**Crystals of space group I4/mmm that contain aluminium: density of states near the Fermi level, density, volume per atom and formation energy**

Here we turn to 10 crystals of space group I4/mmm that contain aluminium. Their density of states near the Fermi level, density, volume per atom and formation energy, as calculated with PBE in CP2K, are listed in the table that follows.

```json
[
  {"crystal": "Al5In2", "DOS within 0.2 eV of the Fermi level (states/eV per atom)": 0.40, "density (g/cm³)": 4.363, "volume per atom (Å³)": 19.8, "formation energy (eV/atom)": 0.1248},
  {"crystal": "Mg2Al5", "DOS within 0.2 eV of the Fermi level (states/eV per atom)": 0.38, "density (g/cm³)": 2.397, "volume per atom (Å³)": 18.2, "formation energy (eV/atom)": 0.0296},
  {"crystal": "Al4Ag", "DOS within 0.2 eV of the Fermi level (states/eV per atom)": 0.33, "density (g/cm³)": 4.304, "volume per atom (Å³)": 16.6, "formation energy (eV/atom)": -0.0178},
  {"crystal": "Li3Al", "DOS within 0.2 eV of the Fermi level (states/eV per atom)": 0.39, "density (g/cm³)": 1.172, "volume per atom (Å³)": 16.9, "formation energy (eV/atom)": -0.0854},
  {"crystal": "BaAl4", "DOS within 0.2 eV of the Fermi level (states/eV per atom)": 0.27, "density (g/cm³)": 3.417, "volume per atom (Å³)": 23.8, "formation energy (eV/atom)": -0.2580},
  {"crystal": "VAl3", "DOS within 0.2 eV of the Fermi level (states/eV per atom)": 0.20, "density (g/cm³)": 3.713, "volume per atom (Å³)": 14.7, "formation energy (eV/atom)": -0.2972},
  {"crystal": "TaAl3", "DOS within 0.2 eV of the Fermi level (states/eV per atom)": 0.17, "density (g/cm³)": 6.839, "volume per atom (Å³)": 15.9, "formation energy (eV/atom)": -0.3162},
  {"crystal": "Al2Co", "DOS within 0.2 eV of the Fermi level (states/eV per atom)": 0.50, "density (g/cm³)": 4.890, "volume per atom (Å³)": 12.8, "formation energy (eV/atom)": -0.4078},
  {"crystal": "NbAl3", "DOS within 0.2 eV of the Fermi level (states/eV per atom)": 0.13, "density (g/cm³)": 4.498, "volume per atom (Å³)": 16.0, "formation energy (eV/atom)": -0.4311},
  {"crystal": "Sc2AlC2", "DOS within 0.2 eV of the Fermi level (states/eV per atom)": 0.53, "density (g/cm³)": 3.400, "volume per atom (Å³)": 13.8, "formation energy (eV/atom)": -0.4862}
]
```

We can see a general tendency here: where the formation energy is higher, the volume per atom is mostly larger as well. Looking closely, Mg2Al5 and BaAl4 do not fit the pattern. The formation energy is 0.0296 eV/atom for Mg2Al5 and -0.2580 eV/atom for BaAl4, while the volume per atom is 18.2 Å³ for Mg2Al5 and 23.8 Å³ for BaAl4, so the volume per atom of Mg2Al5 is smaller. Consider VAl3 -0.2972 eV/atom, NbAl3 -0.4311 eV/atom, TaAl3 -0.3162 eV/atom. Here one element moves down its group of the periodic table, and the formation energy goes up at some steps and down at others.